For 9 gallium-doped crystals, we calculated the substitution energy, change in volume per atom and distance to the site's neighbours with SevenNet-l3i5, using SevenNet 0.13.0, and gathered the results in the table.

```
crystal    crystal structure                                                                 defect  substitution energy (eV)  change in volume (%)  mean distance to neighbours (Å)
Si3Sn                   P3m1                                             Ga-doped, cell of 36 atoms                     −0.36                −1.244                             2.44
Hf2SiSnO8              I-4m2                                             Ga-doped, cell of 48 atoms                     −0.41                −1.117                             1.83
Cd2SeS                  P3m1                                             Ga-doped, cell of 36 atoms                     −0.17                −1.115                             2.44
Si7Sn                  I-42m                                             Ga-doped, cell of 32 atoms                     −0.52                −1.050                             2.46
ScAgGe                 P-62m                                             Ga-doped, cell of 54 atoms                      0.07                −0.091                             2.76
Nb3Al5                  Pmmm                                             Ga-doped, cell of 32 atoms                      0.02                −0.060                             2.89
MgZnO2                    Cm  Ga-doped, −1.5% biaxial strain in the (10-10) plane, cell of 36 atoms                     −0.46                 0.025                             1.89
SiGe2                   P3m1   Ga-doped, +4.5% biaxial strain in the (0001) plane, cell of 24 atoms                     −0.06                 0.301                             2.52
CePd2Si2              I4/mmm    Ga-doped, −1.6% biaxial strain in the (001) plane, cell of 25 atoms                      0.47                 0.642                             2.54
```

Of all the crystals here, Ga-doped Nb3Al5 has the largest distance to the site's neighbours (2.89 Å) and Ga-doped Hf2SiSnO8 the smallest (1.83 Å). A higher substitution energy mostly comes with a larger distance to the site's neighbours. Compare Ga-doped Hf2SiSnO8 with Ga-doped Si7Sn. Ga-doped Hf2SiSnO8 has a higher substitution energy, −0.41 eV against −0.52 eV, and still its distance to the site's neighbours, at 1.83 Å, is smaller than that of Ga-doped Si7Sn, at 2.46 Å.

For these defects, which are neutral, the energies are given for atoms exchanged with the pure elements.